### Calculated maximum zone-centre phonon frequency without LO shift, band gap and mean nearest-neighbour distance of crystals of four elements

Calculations with AM05, run in SIESTA, provide the maximum zone-centre phonon frequency without LO shift, band gap and mean nearest-neighbour distance of the 10 crystals of four elements below.

| crystal | max. phonon at Γ, no LO shift (cm⁻¹) | band gap (eV) | mean nearest-neighbour distance (Å) |
|---|---|---|---|
| KMgScN2 (P-4m2) | 507.5 | 1.6 | 2.30 |
| NaLiSc2Te4 (P4/mmm) | 255.1 | 0.0 | 2.90 |
| Mg2GaAgTe4 (I-42m) | 268.6 | 1.2 | 2.70 |
| Cu2HgGeS4 (I-42m) | 368.2 | 0.2 | 2.32 |
| ZnCdCu2O4 (P4/mmm) | 581.7 | 0.0 | 2.18 |
| LaAgSO (P4/nmm) | 459.2 | 1.4 | 2.51 |
| Rb3K3Cu2O2 (P-4m2) | 282.1 | 0.2 | 2.90 |
| Cd2AgAuPb2 (F222) | 180.6 | 0.0 | 2.93 |
| GaInAsP (Pmm2) | 322.2 | 0.3 | 2.47 |
| NaSc2AgTe4 (P4/mmm) | 244.6 | 0.0 | 2.95 |

No crystal here exceeds NaSc2AgTe4 in mean nearest-neighbour distance (2.95 Å), and none falls below ZnCdCu2O4 (2.18 Å). A higher maximum zone-centre phonon frequency without LO shift generally goes along with a smaller mean nearest-neighbour distance in this table, although the trend is not strict. LaAgSO runs against this trend. Its maximum zone-centre phonon frequency without LO shift is higher than that of Cu2HgGeS4 (459.2 cm⁻¹ against 368.2 cm⁻¹), yet its mean nearest-neighbour distance is larger (2.51 Å against 2.32 Å).